For 10 aluminium vacancies, we calculated the outward shift of the neighbours, defect formation energy and maximum shift of a host atom with LDA, using VASP 6.6.1. The results are collected in the table below.

| crystal | crystal structure | defect | mean outward shift of neighbours (Å) | defect formation energy (eV) | max. shift of a host atom (Å) |
|---|---|---|---|---|---|
| Zn2Al3GaO8 | Cm | Al vacancy (site 2 of 3), cell of 27 atoms | 0.2 | 11.4 | 0.297 |
| Al7GaN8 | Cm | Al vacancy (site 6 of 7), cell of 31 atoms | 0.2 | 9.9 | 0.234 |
| Al3GaO6 | R3 | Al vacancy (site 3 of 3), cell of 39 atoms | 0.2 | 13.0 | 0.212 |
| TiTaAl6 | Cmmm | Al vacancy (site 2 of 3), +1.5% biaxial strain in the (001) plane, cell of 31 atoms | 0.0 | 2.8 | 0.170 |
| Al5AsP4 | R3m | Al vacancy (site 3 of 5), cell of 29 atoms | −0.1 | 5.1 | 0.149 |
| Hf2Al3Au | R-3m | Al vacancy, cell of 23 atoms | −0.1 | 2.5 | 0.140 |
| AlCo2Pb2 | P-3m1 | Al vacancy, cell of 29 atoms | −0.1 | 2.6 | 0.117 |
| Al3CoAu | P3m1 | Al vacancy (9-fold site), cell of 29 atoms | −0.1 | 2.6 | 0.109 |
| TiTaAl4 | Amm2 | Al vacancy (site 1 of 4), cell of 35 atoms | 0.0 | 1.7 | 0.100 |
| TiNbAl6 | C2/m | Al vacancy (next to 8 Al, 2 Nb and 2 Ti), cell of 23 atoms | 0.0 | 2.6 | 0.077 |

As a rule, the maximum shift of a host atom tends to be larger where the defect formation energy is higher. An example that does not fit is the Al vacancy in Al3CoAu, whose defect formation energy (2.6 eV) is higher than that of the Al vacancy in Hf2Al3Au (2.5 eV), although its maximum shift of a host atom (0.109 Å) is smaller than that of the Al vacancy in Hf2Al3Au (0.140 Å). The Al vacancy in Zn2Al3GaO8 has the largest maximum shift of a host atom in the table, 0.297 Å, and the Al vacancy in TiNbAl6 the smallest, 0.077 Å. All defects here are neutral. Their energies refer to atoms exchanged with the pure elements.